# Calculated maximum atomic spin moments for crystals that contain manganese

For 9 crystals that contain manganese, the maximum atomic spin moments were calculated with WC, using FLEUR MaX-R8.1. The results are collected in the table that follows. The atomic positions and cell shapes come from a prior relaxation at the PBEsol level. The mean atomic mass is included for reference. It depends only on the formula and not on any calculation.

```
crystal             max. spin moment of an atom (μB)  mean atomic mass (u)
Mn3Ge2Pb (P6/mmm)                              1.980                    86
Mn3Co2IrGe6 (Cmmm)                             1.916                    76
MnGaFe2 (Heusler)                              2.192                    59
Mn3Ga (Cu3Au type)                             1.409                    59
Mn3InC (Pm-3m)                                 1.373                    58
MnCo2Ni5 (Cmmm)                                2.745                    58
MnS (R-3m)                                     4.061                    43
ScMn3S4 (R-3m)                                 3.987                    42
Mn2SiO4 (spinel)                               4.261                    29
```

Broadly speaking, mean atomic mass and maximum atomic spin moment move in opposite directions in this table. The trend fails for Mn3Ge2Pb against Mn3InC: Mn3Ge2Pb leads in mean atomic mass (86 u against 58 u), but its maximum atomic spin moment is larger (1.980 μB against 1.373 μB). Mn3Ga and MnCo2Ni5 have nearly the same mean atomic mass, 59 u and 58 u, but clearly different maximum atomic spin moments: 1.409 μB and 2.745 μB. The spread in maximum atomic spin moment is bounded by Mn3InC, at 1.373 μB, and Mn2SiO4, at 4.261 μB.